### Density of states near the Fermi level and volume per atom of crystals of two elements from calculation

We calculated the density of states near the Fermi level and volume per atom of 9 crystals of two elements with RPBE as implemented in VASP, and the table that follows reports the values obtained.

```
crystal,structure,DOS within 0.2 eV of the Fermi level (states/eV per atom),volume per atom (Å³)
ZrOs,CsCl type,0.20,17.94
PtSi,Pnma,0.24,15.58
BaAl4,I4/mmm,0.27,24.26
Pt2Si3,P6_3/mmc,0.31,16.45
ZrRu,CsCl type,0.32,17.80
CrW7,C2/m,0.52,15.66
NbP,Cmcm,0.55,15.60
MnZn,CsCl type,0.68,14.15
La3In,Cu3Au type,1.53,34.07
```

No evident connection between the density of states near the Fermi level and the volume per atom can be read from the table.